Calculations with PBEsol in the unnamed code yielded the density of states near the Fermi level and lattice parameter c of 6 crystals of space group P-62m that contain tin, which are listed below.

```
crystal,DOS within 0.2 eV of the Fermi level (states/eV per atom),c (Å)
YAgSn,0.160,4.447
LuAgSn,0.144,4.404
ScAgSn,0.215,4.297
HfAgSn,0.765,4.280
ZrHfSn,0.503,3.862
Sn,0.571,3.243
```

The largest lattice parameter c in the table is that of YAgSn, at 4.447 Å, whereas Sn, at 3.243 Å, has the smallest. For most of the crystals, a higher density of states near the Fermi level goes together with a smaller lattice parameter c. Not all crystals follow this pattern. The density of states near the Fermi level is higher for YAgSn (0.160 states/eV per atom) than for LuAgSn (0.144 states/eV per atom), whereas the lattice parameter c of YAgSn (4.447 Å) is larger than that of LuAgSn (4.404 Å).